Each row gives mean nearest-neighbour distance and work function for one of 18 films that contain niobium. The values come from r2SCAN calculations in the unnamed plane-wave code.

```
crystal           crystal structure                    film  mean nearest-neighbour distance (Å)  work function (eV)
TaNbN2(110)                  Cmc2_1                   4.1 Å                               2.0706               2.949
ScNbC2(11-20)                  R-3m                   6.4 Å                               2.0805               3.323
Nb3VC2(11-20)                  P3m1                   4.6 Å                               2.0560               3.347
Nb2Ni(100)                   I4/mcm                  12.3 Å                               2.5405               3.575
TiNbCN(11-20)                   R3m                   6.1 Å                               2.0370               3.676
NbVC2(11-20)                  P-6m2                   4.4 Å                               1.9991               3.829
ScNb2VB4(010)                  Amm2                   5.0 Å                               2.0321               3.839
NbSiC2(10-10)                P6_3mc                  11.0 Å                               1.9188               3.889
NbMo5(100)                     P2/m                   5.5 Å                               2.5215               3.920
TiNbB2(010)                    Amm2                   4.9 Å                               2.0365               3.955
Nb2As3P(010)                     Cm                  10.0 Å                               2.5359               4.489
NbAl5Ni2(100)                I4/mmm                   9.8 Å                               2.4719               4.510
TaNbRu2(110)                 P4/mmm                   6.5 Å                               2.6515               4.636
MgNb2S4(100)                   Pnnm                  14.3 Å                               2.4655               4.667
TaNb2VRu4(010)                    –  12 Å, V at the surface                               2.5686               4.738
Ta2NbW5(100)                 I4/mmm                   9.0 Å                               2.7149               4.760
Nb3W3S2O10(100)                   –  10 Å, S at the surface                               2.0333               4.992
Ti3Nb3S2O10(010)                  –  10 Å, S at the surface                               1.9839               5.186
```

For these crystals, the work function and the mean nearest-neighbour distance appear unrelated. The work function is 3.889 eV for NbSiC2(10-10) and 3.920 eV for NbMo5(100), almost equal. The mean nearest-neighbour distance, however, is 1.9188 Å and 2.5215 Å.